## Computed band gap, electron affinity and ionisation energy for films that contain chlorine

For each of 6 films that contain chlorine, the table gives the band gap, electron affinity and ionisation energy, computed with PBE+D3(BJ) using the VASP code. Before any of these values were calculated, the structures were relaxed using PBE.

\begin{tabular}{lrrrrr}
\hline
crystal & crystal structure & film & band gap (eV) & electron affinity (eV) & ionisation energy (eV) \\
\hline
Sr3Cl2F4(111) & – & 10 Å, Cl at the surface & 5.4 & 3.204 & 8.6 \\
Na2ClF(110) & P4/mmm & 13.3 Å & 5.0 & 1.718 & 6.7 \\
Sr2ClF3(11-20) & R3m & 6.3 Å & 4.7 & 1.395 & 6.1 \\
Cs2GaAgCl6(11-20) & P-3m1 & 14.8 Å & 2.3 & 3.344 & 5.6 \\
CaHCl(11-20) & P6\_3/mmc & 3.8 Å & 3.1 & 2.509 & 5.6 \\
K4NaCl5(100) & C2/m & 19.1 Å & 3.7 & 1.083 & 4.8 \\
\hline
\end{tabular}

As a loose trend, the band gap is larger in those crystals whose ionisation energy is higher. One pair that breaks the pattern is Cs2GaAgCl6(11-20) and K4NaCl5(100). Although Cs2GaAgCl6(11-20) has a higher ionisation energy (5.6 eV, compared with 4.8 eV for K4NaCl5(100)), its band gap is smaller (2.3 eV, compared with 3.7 eV). The 3 crystals that contain fluorine have a mean band gap of 5.0 eV, against 3.0 eV for the rest. The band gap spans the range from 2.3 eV for Cs2GaAgCl6(11-20) to 5.4 eV for Sr3Cl2F4(111).